Here are calculated density and volume per atom for 16 crystals of three elements. The calculations were done with PBE in the unnamed plane-wave code. The mean atomic mass needs no calculation and follows directly from each formula. With PBE, volumes usually come out slightly too large, which makes the densities slightly too low.

| crystal | structure | mean atomic mass (u) | density (g/cm³) | volume per atom (Å³) |
|---|---|---|---|---|
| Hf3AlN4 | Pm-3m | 77.3 | 11.28 | 11.38 |
| TaAu2Mo2 | P6/mmm | 153.4 | 10.06 | 25.32 |
| Lu6ReO12 | R-3 | 75.2 | 9.53 | 13.10 |
| Cd3CuO | P4/mmm | 83.4 | 6.95 | 19.92 |
| Zr3AlN4 | I4/mmm | 44.6 | 6.46 | 11.46 |
| MgCd3Se4 | R-3m | 84.7 | 6.46 | 21.78 |
| Bi3Te2S | P4mm | 152.4 | 5.66 | 44.70 |
| Zn2CdTe3 | P6_3mc | 104.3 | 5.46 | 31.70 |
| Ge2Sb2Se | P4/mmm | 93.6 | 5.42 | 28.65 |
| SrCoN2 | P4/mmm | 43.6 | 5.38 | 13.47 |
| HfSi2B2 | Pn-3m | 51.3 | 4.94 | 17.22 |
| Ga4AsP3 | Amm2 | 55.8 | 4.30 | 21.54 |
| Si3BTe2 | P4/mmm | 58.4 | 3.84 | 25.24 |
| Al3Si2I | R3m | 44.0 | 3.33 | 21.94 |
| CaLiF3 | P4/mbm | 20.8 | 3.11 | 11.10 |
| ScBF6 | Pm-3m | 21.2 | 1.82 | 19.31 |

As a rule, the larger the volume per atom, the higher the mean atomic mass, although the trend is not strict. One exception is Al3Si2I: its volume per atom is larger than that of Hf3AlN4 (21.94 Å³ against 11.38 Å³), yet its mean atomic mass is lower (44.0 u against 77.3 u).

TaAu2Mo2 and Si3BTe2 have nearly the same volume per atom (25.32 Å³ and 25.24 Å³), but clearly different mean atomic masses (153.4 u and 58.4 u). The 3 crystals that contain tellurium have a mean volume per atom of 33.88 Å³. The others average 18.17 Å³. The largest volume per atom in the table belongs to Bi3Te2S (44.70 Å³), the smallest to CaLiF3 (11.10 Å³).